The mean nearest-neighbour distance, product of resistivity and mean free path, Drude plasma energy and elastic constant C11 of 8 crystals with the bcc structure were calculated with GPAW at the PBE level and are collected in the table.

| crystal | mean nearest-neighbour distance (Å) | resistivity × mean free path (×10⁻¹⁶ Ω m²) | Drude plasma energy (eV) | C11 (GPa) |
|---|---|---|---|---|
| W | 2.756 | 8.59 | 7.416 | 513.51 |
| Cr | 2.467 | 5.96 | 7.021 | 491.23 |
| Mo | 2.737 | 6.04 | 8.536 | 453.92 |
| V | 2.601 | 3.51 | 8.009 | 265.96 |
| Au | 2.871 | 8.50 | 8.949 | 130.34 |
| Li | 2.978 | 9.46 | 6.707 | 15.08 |
| Na | 3.638 | 14.29 | 5.952 | 8.60 |
| Rb | 4.902 | 25.70 | 3.738 | 3.21 |

The mean nearest-neighbour distance ranges from 2.467 Å for Cr to 4.902 Å for Rb. In most cases a crystal with a larger product of resistivity and mean free path also has a larger mean nearest-neighbour distance. The tendency does not hold for W against Au: the product of resistivity and mean free path is larger for W (8.59 ×10⁻¹⁶ Ω m² against 8.50 ×10⁻¹⁶ Ω m²), whereas its mean nearest-neighbour distance is smaller (2.756 Å against 2.871 Å).